For 12 crystals of space group Cm, the bulk modulus, Poisson's ratio and Young's modulus were calculated with PET-MAD-S 1.6, using UPET. The results are given in the table below.

<table>
<tr><th>crystal</th><th>bulk modulus (GPa)</th><th>Poisson's ratio</th><th>Young's modulus (GPa)</th></tr>
<tr><td>Si9GeC4</td><td>133</td><td>0.222</td><td>222</td></tr>
<tr><td>Zn6Te5Se</td><td>49</td><td>0.284</td><td>63</td></tr>
<tr><td>Zn7Te5SeS</td><td>51</td><td>0.280</td><td>67</td></tr>
<tr><td>Li4La4SiGe5</td><td>57</td><td>0.223</td><td>95</td></tr>
<tr><td>YSc3InN5</td><td>176</td><td>0.213</td><td>303</td></tr>
<tr><td>AlGaInBSb4</td><td>54</td><td>0.259</td><td>78</td></tr>
<tr><td>W3Si5Ge</td><td>197</td><td>0.168</td><td>391</td></tr>
<tr><td>Al2InBi2As</td><td>48</td><td>0.269</td><td>66</td></tr>
<tr><td>Zn3Hg2PbSe6</td><td>30</td><td>0.342</td><td>29</td></tr>
<tr><td>Si9Ge5</td><td>81</td><td>0.244</td><td>125</td></tr>
<tr><td>Cu5TeS4</td><td>85</td><td>0.396</td><td>53</td></tr>
<tr><td>Al6Sb5As</td><td>53</td><td>0.269</td><td>73</td></tr>
</table>

In most cases, a higher Poisson's ratio goes together with a lower Young's modulus. One exception: Zn7Te5SeS has a higher Poisson's ratio than Al2InBi2As (0.280 against 0.269), while the Young's modulus of Zn7Te5SeS is higher (67 GPa against 66 GPa).